## Computed defect formation energy, maximum shift of a host atom and outward shift of the neighbours for point defects in crystals that contain zinc

For 12 point defects in crystals that contain zinc, we calculated the defect formation energy, maximum shift of a host atom and outward shift of the neighbours with MACE-MPA-0 in MACE, and the results are collected in the table below.

```json
[
  {"crystal": "HfZn2SnO6", "crystal structure": "R3", "defect": "Sn-on-Zn antisite (site 2 of 2), cell of 40 atoms", "defect formation energy (eV)": 1.83, "max. shift of a host atom (Å)": 0.30, "mean outward shift of neighbours (Å)": 0.29},
  {"crystal": "ZnGeN2", "crystal structure": "R-3m", "defect": "Ge vacancy, cell of 27 atoms", "defect formation energy (eV)": 2.48, "max. shift of a host atom (Å)": 0.29, "mean outward shift of neighbours (Å)": 0.29},
  {"crystal": "Ca3ZnCu2O6", "crystal structure": "P2/m", "defect": "Zn-on-Cu antisite, cell of 24 atoms", "defect formation energy (eV)": -0.84, "max. shift of a host atom (Å)": 0.05, "mean outward shift of neighbours (Å)": 0.04},
  {"crystal": "Zn6SeS5", "crystal structure": "P3m1", "defect": "Zn vacancy (site 4 of 6), cell of 35 atoms", "defect formation energy (eV)": 3.65, "max. shift of a host atom (Å)": 0.10, "mean outward shift of neighbours (Å)": 0.01},
  {"crystal": "Y2ZnPt", "crystal structure": "P4/mmm", "defect": "Zn vacancy, cell of 31 atoms", "defect formation energy (eV)": 1.18, "max. shift of a host atom (Å)": 0.05, "mean outward shift of neighbours (Å)": 0.00},
  {"crystal": "ScZnInO4", "crystal structure": "R3m", "defect": "Sc-on-In antisite, cell of 28 atoms", "defect formation energy (eV)": -4.53, "max. shift of a host atom (Å)": 0.06, "mean outward shift of neighbours (Å)": -0.05},
  {"crystal": "ZnIn2S4", "crystal structure": "spinel", "defect": "Zn-on-In antisite, cell of 28 atoms", "defect formation energy (eV)": 0.68, "max. shift of a host atom (Å)": 0.09, "mean outward shift of neighbours (Å)": -0.08},
  {"crystal": "Zn2CdO3", "crystal structure": "P6_3mc", "defect": "O vacancy (next to 1 Cd and 3 Zn), cell of 35 atoms", "defect formation energy (eV)": 3.80, "max. shift of a host atom (Å)": 0.53, "mean outward shift of neighbours (Å)": -0.13},
  {"crystal": "Mg3Zn5O8", "crystal structure": "Imm2", "defect": "O vacancy (site 4 of 4), cell of 31 atoms", "defect formation energy (eV)": 4.60, "max. shift of a host atom (Å)": 0.40, "mean outward shift of neighbours (Å)": -0.15},
  {"crystal": "MgZnSe2", "crystal structure": "P3m1", "defect": "Mg vacancy, cell of 35 atoms", "defect formation energy (eV)": 3.87, "max. shift of a host atom (Å)": 0.19, "mean outward shift of neighbours (Å)": -0.16},
  {"crystal": "Zn2Al3GaO8", "crystal structure": "Cm", "defect": "O vacancy (site 7 of 8), cell of 27 atoms", "defect formation energy (eV)": 4.29, "max. shift of a host atom (Å)": 0.28, "mean outward shift of neighbours (Å)": -0.16},
  {"crystal": "MgZn7O8", "crystal structure": "P3m1", "defect": "O vacancy (site 7 of 8), cell of 47 atoms", "defect formation energy (eV)": 4.21, "max. shift of a host atom (Å)": 0.32, "mean outward shift of neighbours (Å)": -0.25}
]
```

There is a clear tendency for the defect formation energy to be higher in crystals whose maximum shift of a host atom is larger. One departure from this trend involves the Sn-on-Zn antisite in HfZn2SnO6 and the Mg vacancy in MgZnSe2: although the maximum shift of a host atom of the Sn-on-Zn antisite in HfZn2SnO6 is larger (0.30 Å versus 0.19 Å), its defect formation energy, 1.83 eV, is lower than that of the Mg vacancy in MgZnSe2, 3.87 eV.

For the neutral defects studied, energies are given relative to the pure elements, with which atoms are exchanged.